Calculations with the unnamed plane-wave code at the PBEsol level yielded the maximum shift of a host atom and density of states near the Fermi level reported below for 11 hydrogen interstitials.

```
crystal,crystal structure,defect,max. shift of a host atom (Å),DOS within 0.4 eV of the Fermi level (states/eV per atom)
AuSn4,C2/c,"H interstitial, cell of 31 atoms",0.39,0.387
Al7Ni,I4/mmm,"H interstitial, cell of 33 atoms",0.31,0.353
Ir3SnO8,P2/m,"H interstitial, cell of 25 atoms",0.27,0.359
YBi,rock salt,"H interstitial, cell of 33 atoms",0.27,0.192
NbAlCo2,Heusler,"H interstitial, cell of 33 atoms",0.15,0.566
In2Ru,Fddd,"H interstitial, cell of 25 atoms",0.10,0.313
BaSrCa8,P4/m,"H interstitial, cell of 31 atoms",0.08,1.228
Hf2Au,I4/mmm,"H interstitial, −0.75% biaxial strain in the (001) plane, cell of 28 atoms",0.07,0.511
ScC,rock salt,"H interstitial, cell of 55 atoms",0.07,0.679
Sc7Cl10,C2/m,"H interstitial, cell of 52 atoms",0.06,0.542
Hf6C5,C2/m,"H interstitial, cell of 34 atoms",0.02,0.236
```

The maximum shift of a host atom ranges from 0.02 Å for the H interstitial in Hf6C5 to 0.39 Å for the H interstitial in AuSn4. Comparing the density of states near the Fermi level with the maximum shift of a host atom, we find no clear trend in this table.